I used UPET 0.3.1 with PET-OMAD-S to calculate the bulk modulus, elastic constant C44, Debye temperature and heat capacity at 300 K for 6 crystals that contain vanadium. The table gives the values I obtained.

| crystal | bulk modulus (GPa) | C44 (GPa) | elastic Debye temperature (K) | isobaric heat capacity at 300 K (J/(K·mol of atoms)) |
|---|---|---|---|---|
| VC (rock salt) | 283.56 | 150 | 872.91 | 18 |
| VMo (CsCl type) | 215.02 | 33 | 337.58 | 23 |
| VRh3 (Cu3Au type) | 267.13 | 201 | 528.64 | 24 |
| VGaFe2 (Heusler) | 230.08 | 132 | 549.37 | 23 |
| V2C (CdI2 type) | 218.12 | 56 | 587.29 | 18 |
| VAlFe2 (Heusler) | 222.67 | 130 | 635.05 | 22 |

Crystals with a higher bulk modulus mostly have a higher elastic constant C44 as well, though this is a tendency and not a strict rule. An example that breaks the pattern is VC compared with VRh3. Its bulk modulus (283.56 GPa) is higher than that of VRh3 (267.13 GPa), and still its elastic constant C44 (150 GPa) is lower than the 201 GPa of VRh3. I found the highest bulk modulus for VC, at 283.56 GPa, while the lowest belongs to VMo, at 215.02 GPa.